The net spin moment per atom and density of 6 crystals that contain sulfur are tabulated below. I obtained them from calculations with optB86b-vdW, carried out in VASP.

| crystal | structure | net moment per atom (μB) | density (g/cm³) |
|---|---|---|---|
| KVCu3S4 | P-43m | 0.11 | 3.6 |
| NbFeSe2S2 | P-6m2 | 0.24 | 5.5 |
| KMnCu3S4 | P-43m | 0.33 | 3.6 |
| Cr2FeS4 | spinel | 1.31 | 4.0 |
| Ti2FeS4 | spinel | 0.31 | 3.8 |
| TiTeS | P-6m2 | 0.04 | 5.1 |

Within this table, the net spin moment per atom does not follow the density in either direction. Mean net spin moment per atom: 0.62 μB for the 3 crystals that contain iron, 0.16 μB for the others. I find the largest net spin moment per atom for Cr2FeS4, 1.31 μB, and the smallest net spin moment per atom for TiTeS, 0.04 μB.